Table of net spin moment per atom, mean nearest-neighbour distance and density for crystals that contain thulium

This table holds calculated net spin moment per atom, mean nearest-neighbour distance and density for 21 crystals that contain thulium, obtained with PBE in VASP. Unlike the other columns, the mean atomic mass was fixed by the formula alone.

\begin{tabular}{lrrrr}
\hline
crystal & net moment per atom (μB) & mean nearest-neighbour distance (Å) & density (g/cm³) & mean atomic mass (u) \\
\hline
TmVO4 (I4\_1/amd) & 0.3 & 1.82 & 5.86 & 47 \\
TmNi2B2C (I4/mmm) & 0.2 & 1.85 & 8.20 & 53 \\
TmMn2B2C (I4/mmm) & 1.0 & 1.89 & 7.46 & 52 \\
TmAg2B2C (I4/mmm) & 0.2 & 1.97 & 8.25 & 70 \\
NaTmO2 (I4\_1/amd) & 0.5 & 2.29 & 6.87 & 56 \\
TmN (rock salt) & 1.0 & 2.41 & 10.81 & 91 \\
TmCo2Si2 (I4/mmm) & 0.3 & 2.41 & 7.81 & 69 \\
TmFe2Si2 (I4/mmm) & 0.3 & 2.43 & 7.50 & 67 \\
TmFe2SiGe (I4mm) & 0.6 & 2.45 & 8.15 & 76 \\
TmNi2Si2 (I4/mmm) & 0.3 & 2.45 & 7.58 & 68 \\
TmFe2Ge2 (I4/mmm) & 0.7 & 2.51 & 8.71 & 85 \\
TmSb (zinc blende) & 1.0 & 3.04 & 5.57 & 145 \\
TmSb (rock salt) & 0.8 & 3.12 & 7.94 & 145 \\
TmAu (CsCl type) & 0.7 & 3.12 & 12.96 & 183 \\
TmYAg2 (Heusler) & 0.3 & 3.16 & 8.11 & 118 \\
TmLuIn2 (Heusler) & 0.3 & 3.24 & 9.06 & 143 \\
TmHg (CsCl type) & 0.7 & 3.24 & 11.67 & 185 \\
TmCd (CsCl type) & 0.7 & 3.27 & 8.66 & 141 \\
TmMg (CsCl type) & 0.6 & 3.34 & 5.59 & 97 \\
TmSc (WC type) & 0.3 & 3.39 & 6.32 & 107 \\
LaTm (WC type) & 0.6 & 3.68 & 7.09 & 154 \\
\hline
\end{tabular}

At the top of the range in mean nearest-neighbour distance stood LaTm with 3.68 Å, and at the bottom TmVO4 with 1.82 Å. A higher mean atomic mass tended to go with a larger mean nearest-neighbour distance.

One exception was TmAu: its mean atomic mass was higher than that of TmSc (183 u against 107 u), yet its mean nearest-neighbour distance was smaller (3.12 Å against 3.39 Å). The tendency also failed for TmSb (zinc blende) and TmMg. Here TmSb (zinc blende) was the crystal with the higher mean atomic mass, 145 u compared with 97 u, and still its mean nearest-neighbour distance was smaller than that of TmMg: 3.04 Å against 3.34 Å.